**Table of mean nearest-neighbour distance, elastic constant C11 and density for crystals with the fcc structure**

Listed are 11 crystals with the fcc structure with their mean nearest-neighbour distance, elastic constant C11 and density, as calculated in UPET with PET-OMat-S.

```json
[
  {"crystal": "Rb", "mean nearest-neighbour distance (Å)": 5.06, "C11 (GPa)": 5, "density (g/cm³)": 1.553},
  {"crystal": "Ac", "mean nearest-neighbour distance (Å)": 4.01, "C11 (GPa)": 22, "density (g/cm³)": 8.295},
  {"crystal": "Y", "mean nearest-neighbour distance (Å)": 3.58, "C11 (GPa)": 47, "density (g/cm³)": 4.566},
  {"crystal": "Bi", "mean nearest-neighbour distance (Å)": 3.53, "C11 (GPa)": 56, "density (g/cm³)": 11.129},
  {"crystal": "Sn", "mean nearest-neighbour distance (Å)": 3.41, "C11 (GPa)": 52, "density (g/cm³)": 7.041},
  {"crystal": "Sc", "mean nearest-neighbour distance (Å)": 3.27, "C11 (GPa)": 63, "density (g/cm³)": 3.027},
  {"crystal": "Li", "mean nearest-neighbour distance (Å)": 3.05, "C11 (GPa)": 18, "density (g/cm³)": 0.574},
  {"crystal": "Au", "mean nearest-neighbour distance (Å)": 2.94, "C11 (GPa)": 133, "density (g/cm³)": 18.232},
  {"crystal": "Al", "mean nearest-neighbour distance (Å)": 2.85, "C11 (GPa)": 105, "density (g/cm³)": 2.728},
  {"crystal": "Re", "mean nearest-neighbour distance (Å)": 2.77, "C11 (GPa)": 489, "density (g/cm³)": 20.467},
  {"crystal": "Co", "mean nearest-neighbour distance (Å)": 2.49, "C11 (GPa)": 241, "density (g/cm³)": 9.005}
]
```

The highest elastic constant C11 was found for Re, at 489 GPa. The lowest elastic constant C11 was that of Rb, at 5 GPa. A tendency showed between elastic constant C11 and mean nearest-neighbour distance: as one rose, the other mostly fell. Bi and Li did not fit the tendency. Bi had the higher elastic constant C11, 56 GPa against 18 GPa, and still the larger mean nearest-neighbour distance, 3.53 Å against 3.05 Å.